Calculated effective electron mass and minimum direct gap for crystals that contain bromine

Here are effective electron mass and minimum direct gap for 6 crystals that contain bromine. All values come from PBE+D3 calculations run in GPAW 26.7.0. The crystal structures were relaxed beforehand with PBE+D3(BJ).

| crystal | electron mass (mₑ) | minimum direct gap (eV) |
|---|---|---|
| BrF3 (Cmc2_1) | 1.490 | 2.3 |
| LiAsBr4 (C2/m) | 0.544 | 2.2 |
| BiSBr (Pnma) | 0.386 | 2.0 |
| AgAsBr4 (C2/m) | 0.562 | 1.1 |
| Al2SbBr (Cm) | 0.488 | 0.5 |
| In2SbBr (Cm) | 0.220 | 0.4 |

There is a general tendency for a larger effective electron mass to come with a larger minimum direct gap. Not every pair follows it. For AgAsBr4 the effective electron mass is 0.562 mₑ and for LiAsBr4 it is 0.544 mₑ, but the minimum direct gap of AgAsBr4 (1.1 eV) is smaller than that of LiAsBr4 (2.2 eV). The effective electron mass runs from 0.220 mₑ for In2SbBr up to 1.490 mₑ for BrF3.